For 9 manganese-doped crystals that contain nitrogen, we calculated substitution energy and gap between filled and empty levels with PBEsol as implemented in VASP 6.6.1, and the results are collected below.

```
crystal	crystal structure	defect	substitution energy (eV)	gap between filled and empty levels (eV)
Si2N2O	Cmc2_1	Mn-doped, cell of 40 atoms	4.52	0.357
LiSiNO	Pca2_1	Mn-doped, cell of 32 atoms	4.31	0.860
Ga3AlN4	Pm	Mn-doped, cell of 32 atoms	3.73	0.093
GaAlN2	P3m1	Mn-doped, cell of 48 atoms	3.69	0.000
Al2Ga3InN6	P3m1	Mn-doped, cell of 36 atoms	3.45	0.147
Al3Ga3In2N8	Pm	Mn-doped, cell of 32 atoms	3.34	0.069
LiNO3	R-3c	Mn-doped, cell of 40 atoms	3.05	0.131
GaN	wurtzite	Mn-doped, cell of 36 atoms	1.99	0.000
CuCSN	R3m	Mn-doped, cell of 32 atoms	1.03	0.000
```

For the substitution energy, the extremes are Mn-doped Si2N2O (4.52 eV) and Mn-doped CuCSN (1.03 eV). There is a clear tendency in the table for a larger gap between filled and empty levels to come with a higher substitution energy. The tendency does not hold for Mn-doped LiNO3 compared with Mn-doped GaAlN2. Although the gap between filled and empty levels of Mn-doped LiNO3 is larger, at 0.131 eV against 0.000 eV, its substitution energy of 3.05 eV is lower than the 3.69 eV of Mn-doped GaAlN2. The 3 crystals that contain oxygen have a mean substitution energy of 3.96 eV, and the others one of 2.87 eV.